**Calculated density of states near the Fermi level and net spin moment per atom of films with (111) faces**

For this exercise we take 11 films with (111) faces and tabulate their density of states near the Fermi level and net spin moment per atom. Every value was calculated with revPBE, using FLEUR MaX-R8.1. Before these calculations were made, each structure was relaxed using PBEsol.

| crystal | crystal structure | film | DOS within 0.2 eV of the Fermi level (states/eV per atom) | net moment per atom (μB) |
|---|---|---|---|---|
| Mn3Ge(111) | Cu3Au type | 10.4 Å | 1.15 | 1.390 |
| MnPt3(111) | Cu3Au type | 6.7 Å | 1.06 | 1.128 |
| Co(111) | – | 8 Å, Co at the surface | 0.73 | 1.663 |
| VPt3(111) | Cu3Au type | 6.7 Å | 1.24 | 0.242 |
| Fe3Ge(111) | Cu3Au type | 8.3 Å | 0.64 | 1.668 |
| Fe3Ni(111) | Cu3Au type | 4.1 Å | 1.08 | 2.227 |
| Pr(111) | fcc | 5.2 Å | 6.06 | 2.633 |
| Fe(111) | bcc | 8.1 Å | 1.19 | 2.370 |
| CoPt(111) | – | 8 Å, Pt at the surface | 0.89 | 0.960 |
| CoRu(111) | – | 8 Å, Ru at the surface | 1.53 | 0.612 |
| FeNi3(111) | – | 8 Å, Ni at the surface | 0.80 | 1.186 |

At one end of the range of net spin moments per atom stands Pr(111), with 2.633 μB. At the other end is VPt3(111), with 0.242 μB. The density of states near the Fermi level does not follow the net spin moment per atom in any obvious way here. The 3 crystals that contain platinum have a mean net spin moment per atom of 0.777 μB, while the others average 1.719 μB.